For 12 films that contain gallium we calculated the mean nearest-neighbour distance, band gap and surface energy with LDA in VASP, and the table collects those values.

```
crystal,crystal structure,film,mean nearest-neighbour distance (Å),band gap (eV),surface energy (J/m²)
Ga2InSb3(100),I-4m2,6.6 Å,2.67,0.00,0.6
ZnGaNiBi(11-20),P3m1,6.1 Å,2.42,0.00,0.9
Ga2SbP(11-20),R3m,6.1 Å,2.40,0.00,0.7
AlGa4As3P2(11-20),R3m,5.9 Å,2.37,0.18,0.9
GaInAsN(11-20),P3m1,7.1 Å,2.13,0.25,0.0
GaIn2As3(100),I-4m2,8.3 Å,2.52,0.79,0.7
GaCuSe2(110),I-42d,7.8 Å,2.33,1.13,0.5
GaN(110),zinc blende,11.0 Å,1.90,1.66,2.2
GaAs(10-10),wurtzite,3.4 Å,2.38,1.74,0.6
AlGa4P5(11-20),R3m,3.8 Å,2.27,1.77,0.8
AlGaO3(100),C2/m,17.3 Å,1.83,3.29,0.9
GaPO4(110),C222_1,9.7 Å,1.59,3.97,1.0
```

Now compare mean nearest-neighbour distance with band gap: crystals with a larger mean nearest-neighbour distance mostly have a smaller band gap. Against the trend, GaAs(10-10) has a larger mean nearest-neighbour distance than GaInAsN(11-20), 2.38 Å against 2.13 Å, and a band gap that is larger, 1.74 eV against 0.25 eV. For Ga2SbP(11-20) and GaAs(10-10) the mean nearest-neighbour distance hardly differs (2.40 Å and 2.38 Å), while the band gap clearly does (0.00 eV and 1.74 eV).